# A table of maximum shift of a host atom and density of states near the Fermi level for point defects in crystals that contain oxygen

The table below lists the maximum shift of a host atom and density of states near the Fermi level of 7 point defects in crystals that contain oxygen, all calculated with PBEsol in VASP.

| crystal | crystal structure | defect | max. shift of a host atom (Å) | DOS within 0.4 eV of the Fermi level (states/eV per atom) |
|---|---|---|---|---|
| KSrNbPO6 | F-43m | Sr-on-K antisite, cell of 40 atoms | 0.037 | 0.427 |
| LiNb2O4 | Pnnm | Li vacancy, cell of 27 atoms | 0.082 | 0.530 |
| MnO | rock salt | O vacancy, cell of 31 atoms | 0.086 | 0.560 |
| Ba2TiNbO6 | P4/mmm | O vacancy (next to 2 Ti), cell of 29 atoms | 0.150 | 0.325 |
| NbVO4 | P-42_1m | H interstitial, cell of 25 atoms | 0.290 | 0.393 |
| VSbO4 | I-4m2 | O vacancy (next to 1 Sb and 2 V), cell of 23 atoms | 0.432 | 0.375 |
| AlInCuO4 | R3m | O vacancy (next to 1 Cu and 3 In), cell of 27 atoms | 0.627 | 0.311 |

The largest maximum shift of a host atom in the table belongs to the O vacancy in AlInCuO4 (0.627 Å). The smallest maximum shift of a host atom belongs to the Sr-on-K antisite in KSrNbPO6 (0.037 Å). In most cases, the crystals with a higher density of states near the Fermi level show a smaller maximum shift of a host atom.

Counterexample: the O vacancy in MnO, density of states near the Fermi level 0.560 states/eV per atom, maximum shift of a host atom 0.086 Å, against the Sr-on-K antisite in KSrNbPO6, density of states near the Fermi level 0.427 states/eV per atom, maximum shift of a host atom 0.037 Å. The density of states near the Fermi level is higher for the O vacancy in MnO, the maximum shift of a host atom larger. Of the crystals listed, 4 contain niobium. Their mean maximum shift of a host atom is 0.140 Å, while the others have a mean of 0.382 Å.